# Table of density of states near the Fermi level and work function for films that contain titanium

For 9 films that contain titanium, the density of states near the Fermi level and work function were calculated with LDA using GPAW 26.7.0, and the results are collected in the following table. Before these calculations, the structures had been relaxed with PBEsol.

```
crystal             crystal structure                     film  DOS within 0.2 eV of the Fermi level (states/eV per atom)  work function (eV)
Ti5Ni3Pt2(010)                      –  10 Å, Pt at the surface                                                      1.170               4.917
TiTaSi2(010)                        –   8 Å, Ta at the surface                                                      0.720               4.207
Zr5Ti2Be3B5(11-20)                  –   8 Å, Ti at the surface                                                      0.717               3.800
TiNbC2(11-20)                    R-3m                    6.2 Å                                                      0.548               4.250
Ti5Si2Ge8(010)                      –  11 Å, Si at the surface                                                      0.536               4.802
HfTiSi2(100)                        –   7 Å, Hf at the surface                                                      0.517               3.898
TiSiGe(110)                      Fdd2                   10.6 Å                                                      0.507               4.490
Ti2Si3Ge(100)                      C2                    8.4 Å                                                      0.496               4.445
TiC(10-10)                   P6_3/mmc                   12.4 Å                                                      0.145               4.015
```

Of all the entries, Zr5Ti2Be3B5(11-20) shows the smallest work function and Ti5Ni3Pt2(010) the largest, with values of 3.800 eV and 4.917 eV respectively. Knowing the density of states near the Fermi level of a crystal in this table does not allow a reliable guess at its work function. Of the crystals listed, 3 contain germanium. Their mean work function is 4.579 eV, while the mean for all others is 4.181 eV.